# Calculated change in volume per atom and distance to the site's neighbours of point defects in crystals that contain cadmium

Below we give the change in volume per atom and distance to the site's neighbours for 10 point defects in crystals that contain cadmium, as calculated with PET-OMat-S in UPET 0.3.1.

```
crystal       crystal structure                                             defect  change in volume (%)  mean distance to neighbours (Å)
MgCdHgTe3                  P3m1                         In-doped, cell of 36 atoms                 0.478                           2.8696
CaCdAu2                 Heusler                         Li-doped, cell of 32 atoms                 0.145                           3.1058
CdHg2Te2Se                 P3m1                         Br-doped, cell of 24 atoms                 2.547                           3.1109
ZnCdO2                     P3m1                                            12.5% N                -0.367                           2.0661
ZnCd3Se2S2                   Pm  8.33% In, +1.2% biaxial strain in the (001) plane                 0.358                           2.5765
CdSnSbP                     R3m                         As-doped, cell of 28 atoms                 0.711                           2.6712
Cd3Hg2S5                    R3m                                             20% Bi                 7.332                           2.9547
Mg2Zn3CdO6                 P3m1                          B-doped, cell of 36 atoms                -3.506                           1.5195
Zn2Cd2SiGeS8               C2/m                         Al-doped, cell of 56 atoms                -0.213                           2.4669
Cd6Te2SeS3                 P31m                         As-doped, cell of 36 atoms                 0.769                           2.6112
```

The distance to the site's neighbours and the change in volume per atom follow a common trend: where the distance to the site's neighbours is larger, the change in volume per atom is usually larger too. One exception is Li-doped CaCdAu2: its distance to the site's neighbours is larger than that of As-doped Cd6Te2SeS3 (3.1058 Å against 2.6112 Å), yet its change in volume per atom is smaller (0.145 % against 0.769 %). We split the table into the 4 crystals that contain zinc and the others. Their mean distance to the site's neighbours is 2.1572 Å and 2.8872 Å, respectively.